The formation energy, mean nearest-neighbour distance and density of states near the Fermi level of 10 crystals that contain cadmium were calculated with PBEsol in VASP, and the results are collected in the following table. Only the mean atomic mass does not stem from the calculations, since the formula already determines it.

```
crystal              formation energy (eV/atom)  mean atomic mass (u)  mean nearest-neighbour distance (Å)  DOS within 0.2 eV of the Fermi level (states/eV per atom)
GdCd2 (cubic Laves)                     -0.3214                   127                                 3.09                                                       1.07
NaCdO2 (P4/mmm)                         -0.9256                    42                                 2.24                                                       1.01
Zr2Cd (I4/mmm)                          -0.1444                    98                                 3.03                                                       0.79
SrCd4 (I4/mmm)                          -0.2433                   107                                 2.95                                                       0.52
BaCdPb2 (Amm2)                          -0.2009                   166                                 3.20                                                       0.42
MgCd2CuS4 (P3m1)                        -0.6444                    55                                 2.41                                                       0.40
Cd3Pd2 (P-3m1)                          -0.2725                   110                                 2.72                                                       0.38
CdAu2GeS4 (Amm2)                        -0.1273                    88                                 2.35                                                       0.34
Cd4TeSeS2 (Pmmm)                        -0.3926                    90                                 2.77                                                       0.17
SrCaCd2O4 (P4/mmm)                      -1.7773                    52                                 2.28                                                       0.10
```

Broadly speaking, the crystals with a higher mean atomic mass are also those with a larger mean nearest-neighbour distance, though the link is a tendency rather than a rule. Cd3Pd2 and Zr2Cd go against this tendency. Cd3Pd2 has the higher mean atomic mass (110 u against 98 u), yet its mean nearest-neighbour distance is smaller: 2.72 Å against 3.03 Å. The mean nearest-neighbour distance is largest for BaCdPb2, at 3.20 Å, and smallest for NaCdO2, at 2.24 Å.